## A table of volume per atom and formation energy for crystals that contain copper

We calculated the volume per atom and formation energy of 9 crystals that contain copper with LDA, using SIESTA, and collect the results here. The mean atomic mass is included for reference and follows from the formula, not from any calculation.

| crystal | volume per atom (Å³) | mean atomic mass (u) | formation energy (eV/atom) |
|---|---|---|---|
| LiCuO (Cmcm) | 11.917 | 28.8 | −1.23 |
| AlGaCu2S4 (I-4) | 17.953 | 44.0 | −0.80 |
| Al2CuIr (Cmme) | 12.937 | 77.4 | −0.70 |
| Co2CuS4 (spinel) | 14.312 | 44.2 | −0.67 |
| AlGaCu2Se4 (I-4) | 21.428 | 67.5 | −0.49 |
| Cu2AuBr3 (P3m1) | 22.262 | 94.0 | −0.32 |
| Al2CuGeTe5 (P3m1) | 24.091 | 92.0 | −0.21 |
| CuAgHgSnSe4 (Ama2) | 25.482 | 100.8 | −0.12 |
| CuPd2Sb (P3m1) | 16.002 | 99.5 | 0.17 |

Crystals with a higher formation energy mostly have a larger volume per atom as well, though the trend is not strict. The trend does not hold for CuPd2Sb and Cu2AuBr3. With 0.17 eV/atom against −0.32 eV/atom, CuPd2Sb has the higher formation energy, and still its volume per atom, at 16.002 Å³, is smaller than that of Cu2AuBr3, at 22.262 Å³. Comparing Co2CuS4 with AlGaCu2S4 gives a further exception. The formation energy is higher for Co2CuS4 (−0.67 eV/atom against −0.80 eV/atom), but the volume per atom of Co2CuS4 is smaller (14.312 Å³ against 17.953 Å³). In this table, CuAgHgSnSe4 has the largest volume per atom, at 25.482 Å³, and LiCuO the smallest, at 11.917 Å³.